**Computed density of states near the Fermi level and Fermi velocity of crystals with the Heusler structure that contain nickel**

We run VASP with r2SCAN on 20 crystals with the Heusler structure that contain nickel and report their calculated density of states near the Fermi level and Fermi velocity in the table. The crystal structures stem from an earlier PBEsol relaxation. We derive the mean atomic mass from the formula, not from the calculations.

```
crystal,DOS within 0.2 eV of the Fermi level (states/eV per atom),mean Fermi velocity (×10⁵ m/s),mean atomic mass (u)
NbGaNi2,0.56,3.599,70
MnNi2Sb,0.48,5.023,74
TaInNi2,0.53,3.924,103
MnGaNi2,0.68,4.366,61
TaNi2Pb,0.42,5.126,126
TaGaNi2,0.50,3.993,92
NiAg2Sn,0.46,7.076,98
TiNi2Cu,0.87,3.519,57
ZrNi2Sb,0.33,6.637,83
ScGaNi2,0.57,4.910,58
ScInNi2,0.58,5.127,69
MnAlNi2,0.64,4.577,50
TiNi2Sb,0.45,4.571,72
FeCoNi2,0.84,3.950,58
MnNi2Sn,0.50,5.785,73
TaAlNi2,0.54,3.761,81
HfGaNi2,0.66,3.748,91
Fe2CoNi,1.25,2.567,57
ScAlNi2,0.55,5.172,47
AlNi2Ru,0.90,3.086,61
```

Where the Fermi velocity is higher, the density of states near the Fermi level is usually lower. ScInNi2 and TaGaNi2 run against this tendency: ScInNi2 has the higher Fermi velocity of the two (5.127 ×10⁵ m/s against 3.993 ×10⁵ m/s), yet its density of states near the Fermi level, 0.58 states/eV per atom, is higher than that of TaGaNi2, 0.50 states/eV per atom. The tendency also fails for ScAlNi2 and TiNi2Sb. Here ScAlNi2 reaches 5.172 ×10⁵ m/s in Fermi velocity against 4.571 ×10⁵ m/s for TiNi2Sb, so its Fermi velocity is higher, yet its density of states near the Fermi level is higher, with 0.55 states/eV per atom against 0.45 states/eV per atom. Stepping down the group, as in TaAlNi2 3.761 ×10⁵ m/s, TaGaNi2 3.993 ×10⁵ m/s, TaInNi2 3.924 ×10⁵ m/s, gives no consistent change in the Fermi velocity. NiAg2Sn shows the highest Fermi velocity in the table (7.076 ×10⁵ m/s), while Fe2CoNi shows the lowest (2.567 ×10⁵ m/s).